Data set: crystals of space group P-3m1 and their elastic constant C11 and elastic constant C13

Below are 18 crystals of space group P-3m1. Their elastic constant C11 and elastic constant C13 were computed at the LDA level with SIESTA. One column is not a calculated result. The mean atomic mass follows from the formula of each crystal.

```
crystal    C11 (GPa)  mean atomic mass (u)  C13 (GPa)
HfSnS4           144                    71       12.2
SrMg2Bi2          77                   111       22.5
CaMg2Bi2          80                   101       23.4
Mg3Sb2            83                    63       24.3
BaMg2Bi2          74                   121       24.5
BaPb2P2           65                   123       25.4
BaNa2S2           73                    49       30.0
Ge2Bi2Se5        110                   106       35.8
PtSnS4           181                    74       36.9
Pb3Te2Se          92                   159       41.6
BaAg2S2          117                    83       55.3
Sc2AlN3          480                    26      104.7
MgCd2F6          160                    40      108.8
Sc2GaN3          448                    34      109.3
Sc2InN3          425                    41      110.9
Cd2HgF6          172                    60      116.6
ZnCd2F6          165                    45      119.5
HfMoN2           524                    76      198.6
```

Next we compare the elastic constant C13 with the elastic constant C11. Crystals with a higher elastic constant C13 mostly have a higher elastic constant C11 as well. An exception to the trend: BaNa2S2 has a higher elastic constant C13 than HfSnS4 (30.0 GPa against 12.2 GPa), but a lower elastic constant C11 (73 GPa against 144 GPa). For MgCd2F6 and Sc2GaN3, the elastic constant C13 is almost the same, at 108.8 GPa and 109.3 GPa. The elastic constant C11 is clearly different. It is 160 GPa for MgCd2F6 and 448 GPa for Sc2GaN3.